Table of mean nearest-neighbour distance and density of states near the Fermi level for crystals that contain germanium

The following table gathers 12 crystals that contain germanium, together with their mean nearest-neighbour distance and density of states near the Fermi level as calculated at the PBE+rVV10L level in VASP.

| crystal | mean nearest-neighbour distance (Å) | DOS within 0.2 eV of the Fermi level (states/eV per atom) |
|---|---|---|
| Ge4SnPb3 (P-43m) | 2.732 | 0.16 |
| WSiGe (I4mm) | 2.644 | 0.16 |
| ZnGeAs2 (R3m) | 2.445 | 0.17 |
| GeP3 (R-3m) | 2.300 | 0.22 |
| CaLi4CdGe2 (R-3m) | 2.728 | 0.23 |
| Si4Ge4PbC (R3m) | 2.320 | 0.24 |
| Zr2SiGe (Pmn2_1) | 2.657 | 0.24 |
| Pd4SiGe3 (I4mm) | 2.556 | 0.25 |
| GaGe2SbTe5 (P3m1) | 2.928 | 0.28 |
| WGe2 (I4/mmm) | 2.700 | 0.29 |
| Ni3PdSi2Ge2 (Pm) | 2.345 | 0.29 |
| TiWGe (I4mm) | 2.729 | 0.46 |

For this set of crystals, the density of states near the Fermi level neither rises nor falls in any recognisable way with the mean nearest-neighbour distance. With mean nearest-neighbour distances of 2.728 Å and 2.729 Å, CaLi4CdGe2 and TiWGe are practically alike in this respect, but their densities of states near the Fermi level of 0.23 states/eV per atom and 0.46 states/eV per atom are clearly apart. If we split the table into the 3 crystals that contain tungsten and the remaining ones, the mean density of states near the Fermi level is 0.30 states/eV per atom for the first group and 0.23 states/eV per atom for the second.